## Calculated distance to the site's neighbours, change in volume per atom and density of states near the Fermi level of point defects in crystals that contain copper

For 14 point defects in crystals that contain copper, the table lists distance to the site's neighbours, change in volume per atom and density of states near the Fermi level as calculated at the LDA level in VASP.

```
crystal   crystal structure                                           defect  mean distance to neighbours (Å)  change in volume (%)  DOS within 0.4 eV of the Fermi level (states/eV per atom)
CuSn              NiAs type                                         12.5% Au                             2.71                  3.17                                                       0.32
Ni2Cu2N              P4/mmm                                           25% Al                             1.92                  1.89                                                       0.45
YCu4Pt                F-43m                       Ag-doped, cell of 24 atoms                             2.52                  1.89                                                       0.48
AlCu6Ir                R-3m                       Cd-doped, cell of 32 atoms                             2.55                  1.30                                                       0.48
Al8Cu3Ru               C222                       Zn-doped, cell of 36 atoms                             2.59                  0.87                                                       0.39
CuO                wurtzite                                         5.56% Ga                             1.85                  0.76                                                       0.95
ZnCuO2                P-4m2  12.5% Ga, +1% biaxial strain in the (001) plane                             1.86                  0.40                                                       0.56
AlCuPt2              P4/mmm                       Ag-doped, cell of 32 atoms                             2.69                  0.40                                                       0.20
Al6CuAg              P4/mmm                       Pt-doped, cell of 32 atoms                             2.77                  0.13                                                       0.35
AlCu                   C2/m                                           10% Ga                             2.64                 -0.01                                                       0.21
Al5Cu2                  P-1                       Si-doped, cell of 35 atoms                             2.69                 -0.44                                                       0.33
Al4CuRu                R-3m                                           25% Zn                             2.71                 -0.48                                                       0.45
Al2Cu             CdI2 type                                         12.5% Zn                             2.72                 -1.23                                                       0.27
SrCu2As2              P-3m1                                            25% S                             2.38                 -2.66                                                       0.49
```

The density of states near the Fermi level ranges from 0.20 states/eV per atom for Ag-doped AlCuPt2 to 0.95 states/eV per atom for CuO with 5.56% Ga. Where the distance to the site's neighbours is larger, the density of states near the Fermi level tends to be lower. Pt-doped Al6CuAg and Ag-doped AlCuPt2 go against this: Pt-doped Al6CuAg has the larger distance to the site's neighbours of the two (2.77 Å against 2.69 Å), yet its density of states near the Fermi level is higher (0.35 states/eV per atom against 0.20 states/eV per atom). Another case I noted: the distance to the site's neighbours of Al4CuRu with 25% Zn is larger than that of AlCu with 10% Ga (2.71 Å and 2.64 Å), while its density of states near the Fermi level, at 0.45 states/eV per atom, is higher than the 0.21 states/eV per atom I obtained for AlCu with 10% Ga. With distance to the site's neighbours values of 1.85 Å and 1.86 Å, CuO with 5.56% Ga and ZnCuO2 with 12.5% Ga are almost equal in this respect, yet their density of states near the Fermi level differs clearly: 0.95 states/eV per atom against 0.56 states/eV per atom. Mean density of states near the Fermi level: 0.34 states/eV per atom for the 8 crystals that contain aluminium, 0.54 states/eV per atom for the rest.